Calculated density and volume per atom of crystals of four elements

In VASP, with PBEsol, the density and volume per atom were calculated for 10 crystals of four elements, and the table reports the results. From the formula alone follows the mean atomic mass, which is therefore not a calculated quantity.

| crystal | density (g/cm³) | mean atomic mass (u) | volume per atom (Å³) |
|---|---|---|---|
| PdPtTeSe (Pmm2) | 8.87 | 127.02 | 23.8 |
| Cs2InTlH6 (Fm-3m) | 5.54 | 59.11 | 17.7 |
| Al5GaP3N3 (Cm) | 3.17 | 28.30 | 14.8 |
| NiPdPtSi6 (Imm2) | 6.52 | 58.74 | 15.0 |
| LuYPCl (R3m) | 6.48 | 82.58 | 21.2 |
| Mg4ZnCd3Te8 (R3m) | 4.79 | 95.04 | 33.0 |
| BaNiPdAs2 (P2/m) | 7.34 | 90.46 | 20.5 |
| Ni3Pt3Si5Ge (Pm) | 10.25 | 81.20 | 13.2 |
| NaScZr2O6 (I-42m) | 4.62 | 34.64 | 12.5 |
| Sb4Te3SeS2 (Cm) | 6.00 | 101.29 | 28.0 |

Among these crystals, Mg4ZnCd3Te8 has the largest volume per atom, at 33.0 Å³, while NaScZr2O6 has the smallest, at 12.5 Å³. Crystals with a higher mean atomic mass mostly have a larger volume per atom as well.

An exception is PdPtTeSe against Mg4ZnCd3Te8: PdPtTeSe has the higher mean atomic mass of the two (127.02 u against 95.04 u), yet its volume per atom of 23.8 Å³ is smaller than that of Mg4ZnCd3Te8 (33.0 Å³). Averaged over the 3 crystals that contain tellurium, the volume per atom comes to 28.3 Å³. For the others the mean is 16.4 Å³. These results do not show whether each crystal can be made. Some are known only on paper.